Calculations with PET-OMAD-S in UPET gave longitudinal speed of sound, Debye temperature and Young's modulus for 10 crystals of space group Cm that contain phosphorus. The results are listed below.

```
crystal,longitudinal speed of sound (km/s),elastic Debye temperature (K),Young's modulus (GPa)
Mg2Be4PN3,9.336,852.82,204.2
Al5InP6,6.792,442.36,100.4
Al2In4PN5,5.953,417.59,142.3
Ga5AsP4,5.504,381.16,110.5
Ga5InAs3P3,4.911,324.22,93.5
Ga3SbAsP,4.654,311.64,93.7
AlGaIn3As3P2,4.592,284.94,78.7
Al2In4Sb2AsP3,4.398,258.68,67.6
GaIn5As3P3,4.364,264.36,73.7
In4Sb3P,3.598,196.29,51.0
```

Where the Debye temperature is higher, the longitudinal speed of sound is mostly higher too. Compare GaIn5As3P3 and Al2In4Sb2AsP3. For GaIn5As3P3, the Debye temperature is 264.36 K, for Al2In4Sb2AsP3 it is 258.68 K. So the Debye temperature of GaIn5As3P3 is higher. But the longitudinal speed of sound of GaIn5As3P3, 4.364 km/s, is lower than that of Al2In4Sb2AsP3, 4.398 km/s. Mg2Be4PN3 has the highest Debye temperature in the table, 852.82 K. The lowest Debye temperature belongs to In4Sb3P, with 196.29 K.